This table summarises the transverse speed of sound and elastic constant C12 of 7 crystals of space group I4/mmm that contain tungsten. Each value comes from an r2SCAN calculation run in the unnamed code.

| crystal | transverse speed of sound (km/s) | C12 (GPa) |
|---|---|---|
| Ni8W | 3.0 | 115 |
| WSi2 | 4.6 | 115 |
| Ru8W | 3.6 | 131 |
| Nb2W2C3 | 3.8 | 141 |
| TiW2 | 1.8 | 166 |
| Nb2W3 | 2.7 | 168 |
| TaW2 | 2.6 | 182 |

On the whole, the transverse speed of sound tends to fall as the elastic constant C12 rises. Compare Nb2W2C3 with Ni8W: the former has the higher elastic constant C12, at 141 GPa against 115 GPa, but its transverse speed of sound of 3.8 km/s is higher than the 3.0 km/s of Ni8W. WSi2 tops the table for transverse speed of sound with 4.6 km/s, while TiW2 comes last with 1.8 km/s.